**Calculated density and Young's modulus for crystals of space group Amm2**

Using the unnamed code with PBEsol, we computed the density and Young's modulus of 7 crystals of space group Amm2. The table summarizes the results. No calculation is needed for the mean atomic mass, which the formula fixes.

\begin{tabular}{lrrr}
\hline
crystal & mean atomic mass (u) & density (g/cm³) & Young's modulus (GPa) \\
\hline
TiTa2N3 & 75.3 & 12.16 & 537.5 \\
V3Rh5 & 83.4 & 10.49 & 324.0 \\
AlGa2InSb4 & 96.0 & 5.29 & 67.7 \\
Cs2PtI3Cl & 125.3 & 4.67 & 13.2 \\
TiAl4Mo & 42.0 & 4.60 & 152.6 \\
Al4CoNiPt2 & 77.0 & 9.82 & 101.2 \\
RuWO5 & 52.1 & 6.78 & 245.5 \\
\hline
\end{tabular}

Broadly, a higher Young's modulus goes with a higher density in this set. Despite a Young's modulus of 152.6 GPa, higher than the 67.7 GPa of AlGa2InSb4, TiAl4Mo has a density of 4.60 g/cm³, which is lower than the 5.29 g/cm³ of AlGa2InSb4. Mean Young's modulus: 107.2 GPa for the 3 crystals that contain aluminium, 280.1 GPa for the others. The highest Young's modulus in the table belongs to TiTa2N3 (537.5 GPa), the lowest to Cs2PtI3Cl (13.2 GPa).